# Calculated distance to the site's neighbours and change in volume per atom of point defects in crystals that contain gold

The table below gives the distance to the site's neighbours and change in volume per atom of 11 point defects in crystals that contain gold. All values come from PBE calculations carried out in VASP 6.6.1.

```
crystal,crystal structure,defect,mean distance to neighbours (Å),change in volume (%)
ZnAu2SiO4,P-3m1,"P-doped, cell of 32 atoms",2.251,-11.57
CuAu5Sn6,P-3m1,20% Pd,2.804,-2.59
GaAuTe2,P3m1,25% Zn,2.746,-1.92
Au5Sn,R32,"Ge-doped, cell of 24 atoms",2.947,-1.07
LuInAu2,Heusler,12.5% Al,2.820,-0.96
CuAuSn2,P3m1,16.7% Li,2.819,-0.91
Au,fcc,12.5% Ga,2.933,-0.62
CoCu2AuSn4,P3m1,6.25% In,2.731,0.10
Rb4Au7Sn2,R-3m,"Cs-doped, cell of 26 atoms",3.955,0.48
AlAuS2,P6_3/mmc,25% Cd,2.679,1.95
AlAuO2,R-3m,"F-doped, cell of 28 atoms",2.127,1.95
```

The data reveal no systematic link between the distance to the site's neighbours and the change in volume per atom. The distance to the site's neighbours spans a range from 2.127 Å for F-doped AlAuO2 to 3.955 Å for Cs-doped Rb4Au7Sn2. A mean distance to the site's neighbours of 3.051 Å characterizes the 5 crystals that contain tin, compared with 2.593 Å for the others.